Crystals of three elements compared by maximum zone-centre phonon frequency without LO shift, Debye temperature, shear modulus and longitudinal speed of sound

We ran PET-MAD-S 1.6 calculations in UPET for 15 crystals of three elements, and the table gives their maximum zone-centre phonon frequency without LO shift, Debye temperature, shear modulus and longitudinal speed of sound.

| crystal | max. phonon at Γ, no LO shift (cm⁻¹) | elastic Debye temperature (K) | shear modulus (GPa) | longitudinal speed of sound (km/s) |
|---|---|---|---|---|
| KClF2 (R-3m) | 480.24 | 229.2 | 8.4 | 3.8 |
| RbHgCl3 (cubic perovskite) | 234.84 | 181.6 | 12.5 | 3.3 |
| Sr2ZnPt (R3m) | 180.06 | 173.7 | 15.3 | 3.2 |
| CuAu3Bi4 (P2/m) | 152.04 | 141.7 | 18.9 | 2.9 |
| Zn5Te4Se (R3m) | 220.21 | 232.8 | 24.9 | 3.8 |
| Zn4Te3Se (I-42m) | 201.28 | 234.5 | 25.0 | 3.9 |
| BaAlSn (P-6m2) | 294.96 | 245.2 | 27.1 | 4.0 |
| ZrTaSi2 (Cmmm) | 359.48 | 282.9 | 37.7 | 4.8 |
| Cu2AgPt (Pmm2) | 202.74 | 260.9 | 44.9 | 4.0 |
| InBP2 (P3m1) | 707.52 | 423.2 | 48.3 | 6.0 |
| ZrHfN2 (R3m) | 525.24 | 374.7 | 62.8 | 5.7 |
| TiNbN2 (C2/m) | 606.01 | 680.1 | 135.9 | 8.1 |
| Hf3Ti2N5 (C2/m) | 568.75 | 538.0 | 139.4 | 6.2 |
| YSc5N6 (C2/m) | 651.80 | 829.8 | 154.8 | 9.2 |
| WMo2N3 (P6_3/mmc) | 592.50 | 599.6 | 175.7 | 6.8 |

Of all entries, WMo2N3 has the highest shear modulus (175.7 GPa) and KClF2 the lowest shear modulus (8.4 GPa). Crystals with a higher shear modulus mostly have a higher Debye temperature as well. CuAu3Bi4 and KClF2 go against this. The shear modulus is 18.9 GPa for CuAu3Bi4 and 8.4 GPa for KClF2, while the Debye temperature is 141.7 K for CuAu3Bi4 and 229.2 K for KClF2, so CuAu3Bi4 has the lower Debye temperature despite its higher shear modulus. A mean shear modulus of 133.7 GPa holds for the 5 crystals that contain nitrogen, compared with 26.3 GPa for the others.